Below are substitution energy, gap between filled and empty levels and maximum atomic spin moment of 9 antimony-doped crystals. None of the values is measured. They were computed in GPAW with PBEsol.

| crystal | crystal structure | defect | substitution energy (eV) | gap between filled and empty levels (eV) | max. spin moment of an atom (μB) |
|---|---|---|---|---|---|
| Mg4Se3S | Pm | Sb-doped, cell of 32 atoms | 3.765 | 0.384 | 0.245 |
| RbLiS | P4/nmm | Sb-doped, cell of 24 atoms | 3.451 | 0.000 | 0.249 |
| SrLi4Se2Br2 | P4/mmm | Sb-doped, cell of 36 atoms | 3.287 | 0.298 | 0.266 |
| SnF2 | P4_12_12 | Sb-doped, cell of 24 atoms | 2.206 | 0.303 | 0.261 |
| MnSe | rock salt | Sb-doped, cell of 28 atoms | 1.222 | 0.000 | 3.980 |
| GeSe2 | Fdd2 | Sb-doped, cell of 36 atoms | 0.713 | 0.082 | 0.132 |
| CrGeTe3 | – | Sb-doped, sheet, cell of 30 atoms | 0.320 | 0.129 | 2.729 |
| K2PdCl4 | P4/mmm | Sb-doped, cell of 28 atoms | 0.181 | 0.431 | 0.296 |
| GeC3O8 | C2 | Sb-doped, cell of 24 atoms | -0.324 | 0.273 | 0.172 |

No clear trend links the gap between filled and empty levels to the maximum atomic spin moment here.